The table below lists density of states near the Fermi level, work function, mean nearest-neighbour distance and surface energy for 15 films that contain ruthenium, all calculated with PBEsol in the unnamed plane-wave code.

```
crystal	crystal structure	film	DOS within 0.2 eV of the Fermi level (states/eV per atom)	work function (eV)	mean nearest-neighbour distance (Å)	surface energy (J/m²)
Ru2Mo(110)	C2/m	10.5 Å	1.022	4.2	2.5425	3.4
PtRu3(100)	Imm2	6.8 Å	1.312	4.9	2.5712	3.3
RuB2(100)	Pmmn	7.1 Å	0.294	5.0	1.8806	2.9
TiAlRu2(110)	Heusler	12.8 Å	0.718	4.7	2.5564	2.6
Al3CoRu2(100)	Cmmm	6.2 Å	1.026	4.8	2.5060	2.5
Al3NiRu(100)	I4mm	9.2 Å	0.485	4.1	2.4612	2.5
Nb7Ru(100)	I4/mmm	9.1 Å	0.965	4.5	2.6948	2.5
Al3CoRhRu(010)	Amm2	10.3 Å	0.531	4.8	2.4978	2.5
ZrRu(110)	CsCl type	13.7 Å	0.605	4.2	2.7383	2.3
V2Ru3Ge2(11-20)	R3m	10.4 Å	0.612	4.6	2.4484	2.3
CoRuSi2(001)	P2_1	9.1 Å	0.469	4.6	2.3231	2.1
Ga4Ru3(001)	C2/m	9.6 Å	0.891	4.3	2.4696	1.6
LaRu2As2(100)	I4/mmm	4.2 Å	0.933	3.8	2.5109	1.4
RuWO4(010)	Cmmm	10.2 Å	0.438	5.2	1.9381	1.2
BaRu2O6(11-20)	P-31m	10.6 Å	0.539	5.0	1.9477	0.7
```

The highest density of states near the Fermi level in the table belongs to PtRu3(100) (1.312 states/eV per atom), the lowest to RuB2(100) (0.294 states/eV per atom). The mean nearest-neighbour distance and the density of states near the Fermi level move in the same direction for most of these crystals, with a larger mean nearest-neighbour distance generally meaning a higher density of states near the Fermi level.

Look at ZrRu(110) and Al3CoRu2(100) to see that the rule is not strict: ZrRu(110) has a larger mean nearest-neighbour distance (2.7383 Å against 2.5060 Å), but a lower density of states near the Fermi level (0.605 states/eV per atom against 1.026 states/eV per atom). The mean nearest-neighbour distance hardly separates Al3CoRu2(100) (2.5060 Å) from Al3CoRhRu(010) (2.4978 Å), while the density of states near the Fermi level does: 1.026 states/eV per atom for Al3CoRu2(100), 0.531 states/eV per atom for Al3CoRhRu(010).